For 6 crystals of space group P-43m that contain sulfur, the Young's modulus, elastic constant C44 and band gap were computed with r2SCAN in the unnamed plane-wave code. The table shows them.

```
crystal  Young's modulus (GPa)  C44 (GPa)  band gap (eV)
Cu4SO                      7.5          2           1.46
Li3CrS4                   15.1          3           0.00
Li3VS4                    17.1          4           2.18
Li3NbS4                   17.3          4           3.12
FeCu3S4                   59.0         20           0.00
BeCu3S4                   89.0         42           0.00
```

There is a tendency for the elastic constant C44 to be higher in crystals whose Young's modulus is higher. The 3 crystals that contain copper have a mean Young's modulus of 51.8 GPa. For the others the mean is 16.5 GPa.